### Calculated distance to the site's neighbours and change in volume per atom of point defects in crystals that contain germanium

For 10 point defects in crystals that contain germanium, the distance to the site's neighbours and change in volume per atom were calculated with PBEsol, using GPAW 26.7.0, and the results are collected in the table.

| crystal | crystal structure | defect | mean distance to neighbours (Å) | change in volume (%) |
|---|---|---|---|---|
| Si2Ge | P3m1 | 12.5% P | 2.314 | -1.4 |
| Ge3Sn | P6_3mc | 16.7% Ga | 2.540 | 0.1 |
| Si3Ge | R3 | As-doped, cell of 24 atoms | 2.449 | 0.1 |
| Si5Ge3 | Pm | 10% As | 2.474 | 0.8 |
| SiGe3 | Cm | In-doped, cell of 36 atoms | 2.551 | 1.0 |
| SiGe4Sn3 | P3m1 | 6.25% Sb | 2.690 | 1.7 |
| TiPtGe | half-Heusler | Lu-doped, cell of 24 atoms | 2.679 | 2.3 |
| SiGe2 | P3m1 | 12.5% Sb | 2.573 | 4.5 |
| Ge3N4 | P6_3/m | 6.25% S | 2.259 | 5.5 |
| Si2GeN4 | R3m | Se-doped, cell of 28 atoms | 2.289 | 6.3 |

Sorting by distance to the site's neighbours does not put the change in volume per atom values into any recognisable order.